Here we compare 13 crystals of three elements. We calculate their shear modulus and mean nearest-neighbour distance with PBE, using Quantum ESPRESSO. The column of mean atomic mass needs no calculation. We read it off the formula.

| crystal | structure | shear modulus (GPa) | mean atomic mass (u) | mean nearest-neighbour distance (Å) |
|---|---|---|---|---|
| TlPbI3 | cubic perovskite | 5.37 | 158.5 | 3.431 |
| ScAuGe | half-Heusler | 39.55 | 104.9 | 2.722 |
| Hf2CN | P4/mmm | 194.93 | 95.7 | 2.298 |
| Zn3CdSe4 | P-43m | 23.00 | 78.1 | 2.515 |
| BaRuO3 | cubic perovskite | 83.63 | 57.3 | 2.194 |
| Ga3InP4 | P-43m | 43.98 | 56.0 | 2.419 |
| CaTaO3 | cubic perovskite | 58.27 | 53.8 | 2.178 |
| YSc2N3 | I4/mmm | 136.53 | 36.8 | 2.229 |
| Li2SnN2 | P-3m1 | 85.41 | 32.1 | 2.112 |
| Ca3CO | Pm-3m | 50.88 | 29.6 | 2.452 |
| Si4GeC3 | P-43m | 109.01 | 27.6 | 2.004 |
| Si4GeC5 | I-4m2 | 177.43 | 24.5 | 1.907 |
| Si2N2O | Cmc2_1 | 93.68 | 20.0 | 1.677 |

Where the mean nearest-neighbour distance is larger, the shear modulus tends to be lower. Hf2CN and Li2SnN2 break the tendency. The mean nearest-neighbour distance is larger for Hf2CN (2.298 Å, against 2.112 Å), while the shear modulus is higher for Hf2CN (194.93 GPa, against 85.41 GPa).